### Calculated minimum direct gaps for crystals that contain indium

This table gives the minimum direct gaps of 11 crystals that contain indium. The values are results of calculations with mTASK in VASP. Before these calculations, all structures were relaxed with r2SCAN. The mean atomic mass is not a result of the calculations. It follows directly from the formula.

| crystal | structure | mean atomic mass (u) | minimum direct gap (eV) |
|---|---|---|---|
| In2CuAgTe4 | I-4 | 113.93 | 0.808 |
| Al2In3Sb5 | R3m | 100.72 | 1.042 |
| Al3InSb4 | Pmm2 | 85.35 | 2.142 |
| InCuSe2 | P-4m2 | 84.08 | 0.447 |
| InN | wurtzite | 64.41 | 0.441 |
| Al2InAsP2 | I-4m2 | 50.94 | 2.914 |
| GaInO3 | R32 | 46.51 | 3.446 |
| ScAlIn2N4 | Cm | 44.70 | 2.828 |
| Al4InP4N | R3m | 36.07 | 1.111 |
| Al3InN4 | Pmm2 | 31.47 | 3.194 |
| Al11InO17 | P6_3/mmc | 23.57 | 5.758 |

The minimum direct gap reaches its maximum for Al11InO17 and its minimum for InN. The two values are 5.758 eV and 0.441 eV. The minimum direct gap and the mean atomic mass tend to move in opposite directions. Where the minimum direct gap is larger, the mean atomic mass is mostly lower.

Al2In3Sb5 is an exception. Its minimum direct gap is larger than that of InN (1.042 eV against 0.441 eV). Yet its mean atomic mass, 100.72 u, is higher than that of InN, 64.41 u. Another exception appears when Al2InAsP2 is compared with Al4InP4N. Al2InAsP2 has a larger minimum direct gap (2.914 eV against 1.111 eV). Its mean atomic mass is still higher (50.94 u against 36.07 u). Of the crystals listed, 7 contain aluminium. Their mean minimum direct gap is 2.713 eV. The mean for the remainder is 1.286 eV.